With PET-OMat-S in UPET 0.3.1, we calculate the density, formation energy and mean nearest-neighbour distance of 15 crystals of three elements and list them below.

| crystal | structure | density (g/cm³) | formation energy (eV/atom) | mean nearest-neighbour distance (Å) |
|---|---|---|---|---|
| Ag3BiS3 | R3c | 6.31 | -0.149 | 2.463 |
| Li2LaIn | Heusler | 4.92 | -0.321 | 3.084 |
| Ru4GePb | P-6 | 11.60 | 0.457 | 2.511 |
| Ag5AuCl6 | R3 | 4.82 | -0.496 | 2.554 |
| Ni8Si5Ge3 | Cm | 6.77 | -0.391 | 2.312 |
| Mg2ZnN2 | P-3m1 | 4.06 | -0.312 | 2.141 |
| CrMoS6 | Fm-3m | 2.93 | 0.127 | 2.264 |
| Hf3Ge3N8 | C2 | 8.04 | -0.759 | 1.901 |
| Mg2TeS | R-3m | 3.91 | -1.043 | 2.760 |
| AlGa2P3 | R3 | 3.43 | -0.485 | 2.382 |
| SrPd2As2 | P4/mmm | 7.28 | -0.742 | 2.739 |
| AlCo3C | Pm-3m | 6.97 | -0.253 | 2.013 |
| HfSi2N4 | Pm | 5.52 | -1.137 | 1.785 |
| TiCo2Bi | Heusler | 10.31 | 0.067 | 2.696 |
| ZnIn2S4 | Aem2 | 4.02 | -0.632 | 2.425 |

Ru4GePb has the highest formation energy in the table, 0.457 eV/atom, and HfSi2N4 has the lowest formation energy, -1.137 eV/atom. Across the table, the formation energy and the density vary without a clear pattern between them. The 3 crystals that contain nitrogen have a mean formation energy of -0.736 eV/atom, while the others average -0.322 eV/atom.